**Formation energy, elastic constant C44 and elastic constant C13 for a set of crystals of space group P-4m2**

The table below lists the formation energy, elastic constant C44 and elastic constant C13 of 17 crystals of space group P-4m2, all calculated with PET-OMat-S in UPET 0.3.1.

```
crystal     formation energy (eV/atom)  C44 (GPa)  C13 (GPa)
RbInCuN2                         0.435        1.6      25.98
KLiSnN2                         -0.097        6.1      23.94
Li2MnCoAs2                      -0.504       25.7      32.29
Mg4ZnCdAs4                      -0.380       32.2      36.54
CuInS2                          -0.495       34.9      54.27
AlGa7Sb8                        -0.141       37.4      32.05
In2AsP                          -0.226       37.6      39.93
InBAs2                           0.188       43.0      56.73
Al2AsP                          -0.548       54.5      54.18
Pt2WMo5                         -0.104       54.7     169.05
Ta6AlPt                         -0.300       56.0     119.87
Ga2AsN                          -0.162       57.0      54.05
Al2Ga3InP6                      -0.446       57.4      53.79
TiV3Mo8                          0.274       58.3     169.82
GaAlP2                          -0.525       61.5      55.36
Hf8N5                           -1.433       91.9     119.61
Mn3FeNi3Pt                      -0.078       95.5      64.66
```

For the elastic constant C44, the extremes are Mn3FeNi3Pt (95.5 GPa) and RbInCuN2 (1.6 GPa), the former being the highest and the latter the lowest. As a general trend, a crystal with a higher elastic constant C13 tends to have a higher elastic constant C44 too. The trend does not hold for InBAs2 and Al2Ga3InP6. Although the elastic constant C13 of InBAs2 is higher (56.73 GPa against 53.79 GPa), its elastic constant C44 of 43.0 GPa is lower than the 57.4 GPa of Al2Ga3InP6. Averaged over the 3 crystals that contain platinum, the elastic constant C44 is 68.7 GPa. For the remaining crystals it is 42.8 GPa.